Defect formation energy and maximum gap near the Fermi level for a set of indium interstitials

Listed below are 11 indium interstitials together with their defect formation energy and maximum gap near the Fermi level, as calculated in VASP at the PBEsol level.

```
crystal	crystal structure	defect	defect formation energy (eV)	max. gap near the Fermi level (eV)
Cs2InAgCl6	Fm-3m	In interstitial, cell of 31 atoms	1.694	0.81
InAgS2	Fdd2	In interstitial, −1% biaxial strain in the (110) plane, cell of 33 atoms	2.234	0.51
GaIn5P6	P3m1	In interstitial, cell of 37 atoms	2.584	0.22
AlInSn2O6	R3	In interstitial, cell of 41 atoms	2.972	0.75
Al2GaIn2P5	Cm	In interstitial, cell of 31 atoms	3.511	1.01
ScInN2	P3m1	In interstitial, −1% biaxial strain in the (0001) plane, cell of 37 atoms	5.362	0.60
GaInO3	R-3	In interstitial, cell of 41 atoms	5.762	1.24
ScGaIn2O6	R3	In interstitial, cell of 41 atoms	6.036	1.52
AlGa4In3N8	Pm	In interstitial, cell of 33 atoms	6.329	0.84
AlInO3	P6_3/mmc	In interstitial, cell of 31 atoms	6.722	0.76
Y2ScInN4	R3m	In interstitial, cell of 33 atoms	8.610	0.22
```

For the defect formation energy, the extremes are the In interstitial in Y2ScInN4 (8.610 eV) and the In interstitial in Cs2InAgCl6 (1.694 eV), the former being the highest and the latter the lowest. Across the table, the defect formation energy does not follow the maximum gap near the Fermi level in any clear way.

The energies below are for neutral defects, where atoms are exchanged with the pure elements.